Using VASP with revTPSS, the formation energy, density and volume per atom were computed for 8 crystals that contain nickel. The table below summarises the results.

```
crystal   structure  formation energy (eV/atom)  density (g/cm³)  volume per atom (Å³)
MgNi3Si       Pm-3m                       0.144             5.22                  14.5
Ni2SeS         P3m1                      -0.095             5.61                  16.9
MgNi3B        Pm-3m                      -0.209             6.30                  11.1
Ni4Si3Ge         R3                      -0.454             7.10                  11.5
AlNiCu2        P2/m                      -0.239             7.62                  11.6
In2Ni6C       Fm-3m                      -0.150             9.42                  11.6
InNi2      P6_3/mmc                      -0.041             9.58                  13.4
MnFeNiPt       P4mm                      -0.138            11.99                  12.6
```

On the whole, where the formation energy was higher, the volume per atom was larger too. Compared with Ni2SeS, MgNi3Si had a higher formation energy, 0.144 eV/atom against -0.095 eV/atom, and yet a smaller volume per atom, 14.5 Å³ against 16.9 Å³, contrary to the tendency. The highest formation energy in the table was that of MgNi3Si (0.144 eV/atom), and the lowest was that of Ni4Si3Ge (-0.454 eV/atom).